The rows hold 9 crystals that contain germanium. Their mean nearest-neighbour distance, density and formation energy are calculated values, obtained with PET-OMAD-S in UPET. Mean atomic mass comes from the formula alone, not from the calculations.

| crystal | structure | mean nearest-neighbour distance (Å) | density (g/cm³) | formation energy (eV/atom) | mean atomic mass (u) |
|---|---|---|---|---|---|
| Pt8Si3Ge | P4/mmm | 2.4659 | 15.3 | -0.6551 | 143.13 |
| RuGe | CsCl type | 2.5953 | 10.7 | -0.3150 | 86.85 |
| GeBiTe2 | R-3m | 3.0129 | 7.8 | -0.0912 | 134.20 |
| ZnGeTe2 | I4/mcm | 2.8583 | 6.7 | 0.1194 | 98.30 |
| MgGe2SnN4 | Cm | 1.9099 | 5.4 | -0.2023 | 43.04 |
| MgGa2GeN4 | I-4 | 1.9196 | 5.3 | -0.6256 | 36.55 |
| SiGe5Sn2 | Pm | 2.4888 | 5.2 | 0.0591 | 78.58 |
| ZrSiGeC | P3m1 | 2.0978 | 4.7 | -0.1080 | 50.99 |
| Si2Ge3C | Cm | 2.1188 | 4.2 | 0.3586 | 47.68 |

- Where the mean atomic mass is higher, the density is mostly higher too.
- One exception is SiGe5Sn2. Its mean atomic mass is higher than that of MgGe2SnN4, 78.58 u against 43.04 u. Yet its density is lower, 5.2 g/cm³ against 5.4 g/cm³.
- SiGe5Sn2 is less dense than MgGe2SnN4, although its atoms are heavier. They take up more room: 25.130 Å³ per atom, against 13.318 Å³. Density is mean atomic mass over volume per atom, so this explains it fully.
- Here too the tendency fails. The mean atomic mass of ZrSiGeC (50.99 u) is higher than that of MgGa2GeN4 (36.55 u), but the density of ZrSiGeC (4.7 g/cm³) is lower than that of MgGa2GeN4 (5.3 g/cm³).
- Volume per atom decides this case. It is 18.127 Å³ for ZrSiGeC and 11.549 Å³ for MgGa2GeN4. Density is mean atomic mass over that volume, so ZrSiGeC is less dense despite its heavier atoms.
- The highest density belongs to Pt8Si3Ge (15.3 g/cm³), and the lowest density to Si2Ge3C (4.2 g/cm³).